Results for films that contain oxygen: band gap and electron affinity

Calculated band gap and electron affinity for 9 films that contain oxygen are given in the table. The calculations used LAK as implemented in VASP 6.6.1. The geometries used here come from an earlier relaxation with PBE.

\begin{tabular}{lrrrr}
\hline
crystal & crystal structure & film & band gap (eV) & electron affinity (eV) \\
\hline
GdVO4(110) & I4\_1/amd & 7.7 Å & 3.06 & 4.680 \\
SiO2(100) & P4\_32\_12 & 7.6 Å & 6.40 & 2.138 \\
MgSn2O3(010) & P2\_1/m & 6.0 Å & 1.79 & 2.976 \\
Ag2CO3(001) & P2\_1/m & 15.0 Å & 1.17 & 5.254 \\
Lu2O3(0001) & – & 12 Å, O at the surface & 4.52 & 2.549 \\
Lu2SO2(0001) & – & 12 Å, S at the surface & 2.91 & 4.816 \\
Mg2TiGeO6(0001) & – & 9 Å, Ge at the surface & 3.95 & 3.688 \\
Al2O3(10-11) & R-3c & 4.0 Å & 3.92 & 3.554 \\
TiO2(001) & C2/m & 12.7 Å & 3.03 & 4.283 \\
\hline
\end{tabular}

At the upper end of the electron affinity values is Ag2CO3(001) with 5.254 eV. At the lower end is SiO2(100) with 2.138 eV. The band gap and the electron affinity broadly move in opposite directions. Crystals with a larger band gap mostly have a smaller electron affinity. An exception is GdVO4(110): its band gap (3.06 eV) is larger than that of MgSn2O3(010) (1.79 eV), yet its electron affinity (4.680 eV) is larger than that of MgSn2O3(010) (2.976 eV).